**Calculated formation energy and lattice parameter c for crystals of space group Cmmm that contain fluorine**

Below are the formation energy and lattice parameter c for 15 crystals of space group Cmmm that contain fluorine. All values are my own calculations, done with PBE in GPAW 26.7.0.

| crystal | formation energy (eV/atom) | c (Å) |
|---|---|---|
| CaMgF4 | -3.6601 | 3.329 |
| Ca3PbF8 | -3.5025 | 3.975 |
| Ca3CdF8 | -3.4693 | 3.889 |
| Ca3ZnF8 | -3.4434 | 3.849 |
| MgMnF4 | -2.8861 | 3.205 |
| RbNa3F4 | -2.6099 | 3.516 |
| MgCoF4 | -2.5972 | 3.159 |
| FeCoF4 | -1.8005 | 3.247 |
| CoNiF4 | -1.6946 | 3.152 |
| Cs4HCl2F | -1.6402 | 4.068 |
| Cs4HI2F | -1.4701 | 4.323 |
| MnCoCl2F2 | -1.3575 | 3.439 |
| CrCoCl2F2 | -1.3430 | 3.530 |
| FeCoCl2F2 | -1.1967 | 3.440 |
| CoNiCl2F2 | -1.1106 | 3.364 |

I get the highest formation energy for CoNiCl2F2, at -1.1106 eV/atom, and the lowest formation energy for CaMgF4, at -3.6601 eV/atom. The formation energy and the lattice parameter c do not appear to be related in any clear way here. Among the entries, 4 crystals contain calcium. Their mean formation energy is -3.5188 eV/atom, while the others average -1.7915 eV/atom.